### Results for crystals of three elements: band gap, mean nearest-neighbour distance and density

Calculations with vdW-DF2 in VASP 6.6.1 provide the band gap, mean nearest-neighbour distance and density of 7 crystals of three elements, which are set out in the table below.

```
crystal          band gap (eV)  mean nearest-neighbour distance (Å)  density (g/cm³)
HfSiC2 (P-4m2)           0.000                                 2.04              6.9
BaW2O6 (P-31m)           0.000                                 2.10              6.7
ZrSiC2 (P-4m2)           0.000                                 2.04              4.2
MnNiF6 (R-3)             1.215                                 1.88              3.9
MnCoF6 (R-3)             0.516                                 1.89              3.8
Si7GeC8 (F-43m)          2.001                                 1.92              3.4
Mg3ZnS4 (P-43m)          2.681                                 2.45              2.4
```

The density and the band gap tend to run in opposite directions here: a higher density usually goes together with a smaller band gap. The comparison between MnNiF6 and MnCoF6 does not fit this picture. The density of MnNiF6 is 3.9 g/cm³, higher than the 3.8 g/cm³ of MnCoF6, but the band gap of MnNiF6 is larger, at 1.215 eV compared with 0.516 eV.